Volume per atom and density calculated for crystals that contain barium

The following table gives volume per atom and density for 7 crystals that contain barium. The values were obtained with revPBE, as implemented in VASP. The mean atomic mass is derived from the composition and does not depend on the calculations.

<table>
<tr><th>crystal</th><th>structure</th><th>volume per atom (Å³)</th><th>mean atomic mass (u)</th><th>density (g/cm³)</th></tr>
<tr><td>BaNbSbO6</td><td>P312</td><td>16.70</td><td>49.78</td><td>4.949</td></tr>
<tr><td>Ba3MgNb2O9</td><td>P-3m1</td><td>14.37</td><td>51.07</td><td>5.902</td></tr>
<tr><td>BaSb2O6</td><td>P-31m</td><td>16.78</td><td>52.98</td><td>5.242</td></tr>
<tr><td>Ba2YNbO6</td><td>P4/mmm</td><td>16.00</td><td>55.25</td><td>5.733</td></tr>
<tr><td>Ba2YNbO6</td><td>Fm-3m</td><td>15.90</td><td>55.25</td><td>5.768</td></tr>
<tr><td>Ba2NbInO6</td><td>P4/mmm</td><td>15.36</td><td>57.84</td><td>6.252</td></tr>
<tr><td>Ba2TiPbO6</td><td>P4/mmm</td><td>15.21</td><td>62.57</td><td>6.831</td></tr>
</table>

- Among these crystals, the volume per atom is largest for BaSb2O6, at 16.78 Å³, and smallest for Ba3MgNb2O9, at 14.37 Å³.
- As a tendency, the volume per atom is smaller for the crystals with a higher density.
- BaSb2O6 and BaNbSbO6 run against this tendency. The density is 5.242 g/cm³ for BaSb2O6 and 4.949 g/cm³ for BaNbSbO6, but the volume per atom of BaSb2O6, 16.78 Å³, is larger than that of BaNbSbO6, 16.70 Å³.
- Although BaSb2O6 has the larger volume per atom, it is denser than BaNbSbO6 because its atoms are heavier on average, at 52.98 u against 49.78 u.

revPBE usually gives volumes slightly larger than measured, and so densities slightly too low.